The table below lists the maximum atomic spin moments of 6 crystals that contain cadmium, calculated with PBE+U in Quantum ESPRESSO. The geometries were taken from an earlier relaxation with PBE. Unlike the other columns, the mean atomic mass is not a result of the calculations but is obtained from the formula of each crystal.

| crystal | max. spin moment of an atom (μB) | mean atomic mass (u) |
|---|---|---|
| V2CdP4O14 (P-1) | 1.53 | 26.77 |
| MnCdO2 (C2/m) | 4.24 | 49.84 |
| MnCdS2 (Cm) | 4.31 | 57.87 |
| MnCdS2 (P3m1) | 4.36 | 57.87 |
| MnCdSe2 (P3m1) | 4.46 | 81.32 |
| MnCdTe2 (P3m1) | 4.57 | 105.64 |

The maximum atomic spin moment ranges from 1.53 μB for V2CdP4O14 to 4.57 μB for MnCdTe2. On the whole, a higher mean atomic mass is accompanied by a larger maximum atomic spin moment. Moving down the group for the element that varies gives MnCdS2 (P3m1) 4.36 μB, MnCdSe2 4.46 μB, MnCdTe2 4.57 μB, with an increase in maximum atomic spin moment at every step.